# Defect formation energy, maximum shift of a host atom and density of states near the Fermi level for point defects in crystals that contain titanium

This table holds calculated defect formation energy, maximum shift of a host atom and density of states near the Fermi level for 11 point defects in crystals that contain titanium. The method is PBE, and the program is VASP 6.6.1.

| crystal | crystal structure | defect | defect formation energy (eV) | max. shift of a host atom (Å) | DOS within 0.4 eV of the Fermi level (states/eV per atom) |
|---|---|---|---|---|---|
| TiWN | P3m1 | Ti vacancy, cell of 26 atoms | 3.2 | 0.05 | 0.49 |
| TiCoNiSi6 | P3m1 | Ti vacancy, cell of 35 atoms | 2.8 | 0.07 | 0.32 |
| HfTi4N5 | I4/m | N vacancy (next to 1 Hf and 5 Ti), cell of 29 atoms | 2.7 | 0.12 | 0.45 |
| Zr3TiN4 | Pmmm | Ti vacancy, cell of 31 atoms | 2.7 | 0.14 | 0.37 |
| Ti2Ni | antifluorite | Ti-on-Ni antisite, cell of 24 atoms | 2.7 | 0.06 | 1.62 |
| TiWC2 | R-3m | W-on-Ti antisite, cell of 28 atoms | 2.6 | 0.04 | 0.36 |
| TiMoN2 | P-6m2 | Ti vacancy, cell of 35 atoms | 2.4 | 0.09 | 0.32 |
| TiSi2 | Fddd | Ti vacancy, cell of 35 atoms | 2.2 | 0.13 | 0.43 |
| TiSi | Pnma | Ti-on-Si antisite, cell of 32 atoms | 1.2 | 0.20 | 0.56 |
| HfTiB2 | P2_1/m | B interstitial, cell of 33 atoms | 0.8 | 0.41 | 0.47 |
| HfTiSi4 | P2/c | Ti-on-Hf antisite, cell of 24 atoms | -0.1 | 0.06 | 0.35 |

No clear link between maximum shift of a host atom and density of states near the Fermi level appears here.